### Crystals that contain lanthanum and their formation energy and mean nearest-neighbour distance

Here we collect the formation energy and mean nearest-neighbour distance of 14 crystals that contain lanthanum. The values come from calculations with PET-OMat-S, run in UPET.

| crystal | structure | formation energy (eV/atom) | mean nearest-neighbour distance (Å) |
|---|---|---|---|
| LaCl3 | P6_3/m | -2.63 | 2.9570 |
| La3YN4 | Pm-3m | -1.42 | 2.6094 |
| LaRhGe3 | I4mm | -0.76 | 2.5996 |
| LaNiSi | I4_1md | -0.72 | 2.5871 |
| La5Si3 | I4/mcm | -0.60 | 3.0141 |
| LaGa3Te4 | I422 | -0.57 | 2.9598 |
| La3Pb7 | Cmmm | -0.50 | 3.3896 |
| LaSmCrGa6 | F-43m | -0.49 | 2.6572 |
| La2NiSi6 | Amm2 | -0.47 | 2.5127 |
| LaNi2B2C | I4/mmm | -0.46 | 1.8999 |
| La2Ga5In5Pt | I-4m2 | -0.39 | 2.8203 |
| La2Ga5In5Ni | I-4m2 | -0.30 | 2.7867 |
| LaCeRu4 | F-43m | -0.18 | 2.8506 |
| LaMg2Co9 | R-3m | -0.02 | 2.5148 |

There is no clear trend between the mean nearest-neighbour distance and the formation energy among these crystals. The formation energy ranges from -2.63 eV/atom for LaCl3 to -0.02 eV/atom for LaMg2Co9.